# Calculated formation energy and volume per atom of crystals of space group P-3m1

For this screening we calculated the formation energy and volume per atom of 7 crystals of space group P-3m1 using SevenNet-l3i5 as implemented in SevenNet 0.13.0, and the results are collected in the table. The mean atomic mass listed for each crystal is fixed by its formula and is not an outcome of the calculations.

| crystal | mean atomic mass (u) | formation energy (eV/atom) | volume per atom (Å³) |
|---|---|---|---|
| SrCu2Sb2 | 92 | −0.32 | 25.439 |
| Zn2SnTeSe2 | 89 | −0.32 | 23.418 |
| Au3Bi2PS6 | 103 | 0.08 | 20.538 |
| Ta3Mo3Si2C4 | 78 | −0.32 | 12.660 |
| Zr2HfN3 | 67 | −1.75 | 12.091 |
| CoCu | 61 | 0.02 | 11.461 |
| LiNbO2 | 33 | −1.88 | 10.899 |

As a rule, though not without exceptions, a crystal with a higher mean atomic mass in this table also has a larger volume per atom. Not every crystal fits, though. Au3Bi2PS6 has a mean atomic mass of 103 u against 92 u for SrCu2Sb2, but its volume per atom, at 20.538 Å³, is smaller than the 25.439 Å³ of SrCu2Sb2. At the top of the range, the volume per atom of SrCu2Sb2 is largest, at 25.439 Å³. At the bottom sits LiNbO2, with 10.899 Å³. Calculations like these don't tell us whether all of these crystals can actually be made, and some of them exist only on paper.